### Table of distance to the site's neighbours and change in volume per atom for point defects in crystals that contain palladium

This table collects our PET-OMat-S results for the distance to the site's neighbours and change in volume per atom of 10 point defects in crystals that contain palladium. We run all calculations in UPET.

| crystal | crystal structure | defect | mean distance to neighbours (Å) | change in volume (%) |
|---|---|---|---|---|
| PdAs2 | Pa-3 | Pt-doped, cell of 24 atoms | 2.531 | −0.1 |
| PdPtTeS | Pmm2 | 25% Sb | 2.572 | −0.4 |
| PdPtSi2 | P2_1/m | 12.5% Ge, −3% biaxial strain in the (010) plane | 2.660 | 1.0 |
| CoPd | P3m1 | 25% Fe | 2.680 | 0.9 |
| Pd4Se3S5 | R3 | 20% I | 2.684 | 6.6 |
| MnPd | CsCl type | Co-doped, cell of 32 atoms | 2.691 | −0.9 |
| PdPt3Si4 | Pm | 6.25% As | 2.703 | 1.0 |
| Ti2PdPt9 | P4/mmm | Co-doped, cell of 24 atoms | 2.730 | −1.2 |
| NiPd5Te6 | P-3m1 | 16.7% Bi | 2.842 | 0.9 |
| Zr4Pd3PtSi4 | Pm | Sc-doped, cell of 24 atoms | 3.074 | 0.0 |

Sc-doped Zr4Pd3PtSi4 has the largest distance to the site's neighbours in the table, 3.074 Å, and Pt-doped PdAs2 has the smallest distance to the site's neighbours, 2.531 Å. For these crystals, the change in volume per atom tells us little about the distance to the site's neighbours: the two show no clear relation. Among the crystals that contain silicon, 3 in all, the mean distance to the site's neighbours is 2.812 Å. For the rest it is 2.676 Å.